Each of the 11 single layers below appears with its band gap and ionisation energy. The values come from calculations with HSE06 in Quantum ESPRESSO. All calculations start from structures that PBE had already relaxed.

| crystal | band gap (eV) | ionisation energy (eV) |
|---|---|---|
| BP | 1.383 | 5.4 |
| ZrPtS4 | 1.635 | 6.6 |
| WMoO4 | 1.731 | 7.3 |
| CdI2 | 3.461 | 7.3 |
| CrBr3 | 2.922 | 7.6 |
| CdBr2 | 4.211 | 8.1 |
| H3BrO | 6.352 | 8.3 |
| H3ClO | 7.184 | 8.9 |
| CdCl2 | 5.049 | 9.0 |
| CaMgCl4 | 6.878 | 9.2 |
| MgCl2 | 7.303 | 9.2 |

On the whole, the band gap grows with the ionisation energy: where the ionisation energy is higher, the band gap is mostly larger too. CrBr3 and CdI2 run against this trend: CrBr3 has the higher ionisation energy (7.6 eV against 7.3 eV), yet its band gap is smaller, 2.922 eV against 3.461 eV. MgCl2 has the largest band gap in the table, 7.303 eV, and BP the smallest, 1.383 eV.